For 8 crystals that contain silicon, the following table gives the volume per atom and density as calculated with PBE in VASP 6.6.1.

| crystal | structure | volume per atom (Å³) | density (g/cm³) |
|---|---|---|---|
| TiSiO4 | P2 | 16.7 | 2.32 |
| Si5GeP2N6 | Pm | 13.5 | 3.14 |
| Cs2BaSi4 | Ima2 | 36.2 | 3.38 |
| Co8Si7Ge | R3 | 11.1 | 6.95 |
| W2MoSi6 | Immm | 13.6 | 8.54 |
| TaSi2 | P6_422 | 14.7 | 8.95 |
| TiTa3Si4 | Fmmm | 15.6 | 9.36 |
| PdPt3SiGe | Pmma | 15.4 | 14.23 |

We looked for a connection between the volume per atom and the density in these data, but there is no clear one. A crystal's density equals the mean atomic mass over the volume per atom. In practice the mass is given in u and the volume in Å³, and the quotient times 1.6605 is the density in g/cm³. No crystal here goes above the volume per atom of Cs2BaSi4, which is 36.2 Å³, or below that of Co8Si7Ge, which is 11.1 Å³. The volume per atom of Si5GeP2N6, 13.5 Å³, is very close to that of W2MoSi6, 13.6 Å³. Their density is not: 3.14 g/cm³ for Si5GeP2N6 and 8.54 g/cm³ for W2MoSi6.